**Point defects in crystals that contain aluminium: change in volume per atom and distance to the site's neighbours**

This table contains change in volume per atom and distance to the site's neighbours of 18 point defects in crystals that contain aluminium. The values come from CHGNet 0.3.0+D3(BJ) calculations run in the chgnet package.

| crystal | crystal structure | defect | change in volume (%) | mean distance to neighbours (Å) |
|---|---|---|---|---|
| BaAlBO3F2 | P-62c | 16.7% La | -2.5 | 2.7442 |
| AlIn2Cu3O6 | C2/m | Zn-doped, cell of 36 atoms | -1.9 | 2.1186 |
| Al2GaAs3 | I-4m2 | 6.67% S | -1.0 | 2.4069 |
| MnAl2Te4 | I-42m | Ge-doped, cell of 28 atoms | -0.6 | 2.6897 |
| ScAl2GaN4 | Pm | Si-doped, cell of 32 atoms | -0.5 | 1.7832 |
| ZnAlGaO4 | Imma | Li-doped, cell of 28 atoms | -0.1 | 1.9743 |
| Al2GaInSb2As2 | Pm | Cd-doped, +1.2% biaxial strain in the (001) plane, cell of 32 atoms | 0.3 | 2.7410 |
| Al2SeS | P-6m2 | Br-doped, cell of 32 atoms | 0.3 | 2.5408 |
| LuYAl2O6 | Imm2 | Zr-doped, cell of 40 atoms | 0.4 | 2.1729 |
| ScAl2InO6 | R3 | W-doped, cell of 40 atoms | 0.4 | 2.1554 |
| Sc2AlGaO6 | R3 | Zr-doped, cell of 40 atoms | 0.5 | 2.1244 |
| AlS | P6_3mc | I-doped, cell of 48 atoms | 0.9 | 2.6712 |
| Al3AsP2 | P3m1 | Sn-doped, cell of 54 atoms | 1.0 | 2.6181 |
| BaAl2O4 | P6_322 | Zn-doped, cell of 42 atoms | 1.1 | 1.9386 |
| Al7InN8 | P3m1 | 12.5% C | 1.7 | 1.9532 |
| AlInAsP | P3m1 | Pb-doped, cell of 36 atoms | 2.3 | 2.7283 |
| ScAlO3 | Pnma | 4.17% As | 4.9 | 2.3722 |
| AlGaB4N6 | Pm | Zn-doped, cell of 24 atoms | 6.1 | 1.8937 |

Of all entries, Zn-doped AlGaB4N6 shows the largest change in volume per atom (6.1 %) and BaAlBO3F2 with 16.7% La the smallest (-2.5 %). No clear relation between distance to the site's neighbours and change in volume per atom is seen in this table.